The following table contains the maximum gap near the Fermi level and distance to the site's neighbours of 11 point defects in crystals that contain molybdenum. These values were obtained by calculation with r2SCAN+rVV10, run in VASP 6.6.1.

| crystal | crystal structure | defect | max. gap near the Fermi level (eV) | mean distance to neighbours (Å) |
|---|---|---|---|---|
| MoO3 | Pnma | 12.5% Zr | 0.9 | 2.0673 |
| WMoTeSe3 | P3m1 | Cr-doped, cell of 24 atoms | 0.4 | 2.4682 |
| MoSeS | R3m | 25% Cl | 0.7 | 2.5064 |
| Mo2TeSe2S | P3m1 | 12.5% Cl | 0.4 | 2.5381 |
| W2Mo2Se7S | P3m1 | Ta-doped, cell of 36 atoms | 0.3 | 2.5642 |
| WMoSe2S2 | P-6m2 | Sb-doped, cell of 24 atoms | 0.8 | 2.7343 |
| MoTe2 | P6_3/mmc | Sb-doped, cell of 24 atoms | 0.5 | 2.7360 |
| Mo4Te5Se3 | Pm | I-doped, cell of 24 atoms | 0.6 | 2.7670 |
| WMo3Te7Se | P3m1 | 4.76% Sb | 0.6 | 2.7699 |
| Mo2Te3Se | Pmm2 | Sb-doped, cell of 24 atoms | 0.6 | 2.7725 |
| W3MoTe8 | Imm2 | 6.25% Bi | 0.6 | 2.8596 |

The largest distance to the site's neighbours in the table was that of W3MoTe8 with 6.25% Bi (2.8596 Å), and the smallest was that of MoO3 with 12.5% Zr (2.0673 Å). Knowing the maximum gap near the Fermi level of a crystal in this table gave little indication of its distance to the site's neighbours. The 7 crystals that contain tellurium had a mean distance to the site's neighbours of 2.7016 Å, compared with 2.4680 Å for the others.